**Computed band gap, density and volume per atom across crystals of space group P-4m2 that contain nitrogen**

Calculations with VASP at the SCAN level have now been completed for 14 crystals of space group P-4m2 that contain nitrogen, and the table gives their band gap, density and volume per atom. The column of mean atomic masses follows from each formula and needs no calculation.

```
crystal    band gap (eV)  density (g/cm³)  mean atomic mass (u)  volume per atom (Å³)
BSbN2               0.00            6.423                 40.15                 10.38
Sb2AsN              0.00            5.670                 83.11                 24.34
Ga2AsN              0.00            5.764                 57.09                 16.45
Al2AsN              0.00            3.821                 35.72                 15.53
GaIn5N6             0.00            6.801                 60.66                 14.81
In2PN               0.00            5.656                 68.66                 20.16
Y2AlInN4            0.49            5.241                 46.96                 14.88
B2PN                0.72            3.193                 16.65                  8.66
AlGaIn2N4           1.04            6.099                 47.80                 13.01
InBN2               1.08            6.395                 38.41                  9.97
Ga3InN4             1.17            6.395                 47.50                 12.33
AlBN2               3.59            3.402                 16.45                  8.03
GaAl3N4             3.81            4.039                 25.84                 10.62
AlB3N4              3.90            3.476                 14.43                  6.89
```

Averaged over the 6 crystals that contain aluminium, the band gap is 2.14 eV, compared with 0.37 eV for all others. Where the volume per atom is larger, the band gap is usually smaller. For Y2AlInN4 and BSbN2, things go the other way: Y2AlInN4 leads in volume per atom with 14.88 Å³ against 10.38 Å³, but its band gap is larger, at 0.49 eV compared with 0.00 eV.